Here are 15 crystals that contain arsenic. The elastic constant C13, bulk modulus and shear modulus in each row come from MACE-MPA-0 calculations run in MACE.

```
crystal,structure,C13 (GPa),bulk modulus (GPa),shear modulus (GPa)
Al4BiSbAs2,R3m,36,55.6,23.96
Al4Bi3AsO12,R3m,23,111.2,36.18
BAs,wurtzite,90,165.5,81.88
KCa4AsO3,P-6m2,15,39.2,15.92
VMoAs2,P-6m2,123,140.9,48.55
Cu4SnAs10,R3m,33,46.4,15.97
Li5MoAs2N,P4/mmm,35,61.4,36.22
HgAs2O6,P-31m,70,130.5,39.14
YAsO3,R3m,48,71.0,21.68
GaIn4As5,R3m,32,52.7,21.58
CuGeAsSe,R3m,34,55.6,21.20
AlAs,wurtzite,53,85.6,34.47
GaIn6As7,R3,32,53.4,21.69
Al4InSb4As,R3m,31,50.1,22.76
Ge3As4,P31c,24,39.4,14.54
```

Crystals with a higher bulk modulus mostly have a higher elastic constant C13 too. Al4Bi3AsO12 and Cu4SnAs10 go against this. Al4Bi3AsO12 has the higher bulk modulus, 111.2 GPa to 46.4 GPa, while its elastic constant C13 of 23 GPa is lower than the 33 GPa of Cu4SnAs10. The elastic constant C13 ranges from 15 GPa for KCa4AsO3 up to 123 GPa for VMoAs2. These results say nothing about whether every crystal here can actually be made. Some exist only on paper.